Calculated shear modulus and volume per atom for crystals that contain phosphorus

The values in the following table, the shear modulus and volume per atom of 16 crystals that contain phosphorus, were obtained from PBEsol calculations in VASP 6.6.1.

| crystal | shear modulus (GPa) | volume per atom (Å³) |
|---|---|---|
| Au6AsPS6 (R3) | 10.5 | 20.510 |
| In5As2P3 (I-4m2) | 29.8 | 26.501 |
| CdSnP2 (I-42d) | 30.2 | 25.106 |
| Al2In4As3P3 (Pmm2) | 32.9 | 24.913 |
| Al6Sb3As2P (Cm) | 33.6 | 25.554 |
| Mg2AsP7 (P1) | 35.4 | 19.776 |
| BPS3O (P1) | 35.5 | 16.765 |
| Ga6As5P (P3m1) | 44.9 | 22.238 |
| AlGa5As3P3 (Pmm2) | 47.1 | 21.384 |
| Ga5InP6 (Pmm2) | 48.7 | 20.904 |
| Ga4AsP3 (P-4m2) | 50.6 | 20.696 |
| W3P2N (R32) | 98.5 | 12.957 |
| Zn2AlPN4 (I-4) | 109.7 | 10.350 |
| VP (NiAs type) | 114.4 | 12.884 |
| GaBPN (Pmn2_1) | 123.0 | 11.606 |
| BPC2 (P222_1) | 264.6 | 8.208 |

Among these crystals, BPC2 has the smallest volume per atom, 8.208 Å³, and In5As2P3 the largest, 26.501 Å³. Crystals with a larger volume per atom tend to have a lower shear modulus. One exception is Al6Sb3As2P, which has a larger volume per atom than Au6AsPS6 (25.554 Å³ against 20.510 Å³) but a higher shear modulus (33.6 GPa against 10.5 GPa). The 3 crystals that contain nitrogen have a mean volume per atom of 11.638 Å³, against 20.418 Å³ for the others.